# Calculated lattice thermal conductivity at 300 K and minimum optical phonon frequency of crystals of space group R3m

PET-OMAD-S calculations in UPET 0.3.1 gave the lattice thermal conductivity at 300 K and minimum optical phonon frequency listed here for 6 crystals of space group R3m.

```
crystal,lattice thermal conductivity at 300 K (W/(m K)),min. optical phonon at Γ (cm⁻¹)
Mg2Cd2HgTe5,2,13.9
Ge11Pb3,3,19.1
AlIn4Sb5,9,26.8
AlGa3InSb5,11,28.3
Si3Sn,35,62.9
Sc3GaInN5,7,85.3
```

The minimum optical phonon frequency is highest for Sc3GaInN5, at 85.3 cm⁻¹, and lowest for Mg2Cd2HgTe5, at 13.9 cm⁻¹. Where the lattice thermal conductivity at 300 K is higher, the minimum optical phonon frequency tends to be higher too. Compare AlGa3InSb5 and Sc3GaInN5: the lattice thermal conductivity at 300 K is 11 W/(m K) against 7 W/(m K), so higher for AlGa3InSb5, but the minimum optical phonon frequency of AlGa3InSb5, 28.3 cm⁻¹, is lower than the 85.3 cm⁻¹ of Sc3GaInN5. Whether every crystal here can be made is not shown by such calculations, and some exist only on paper.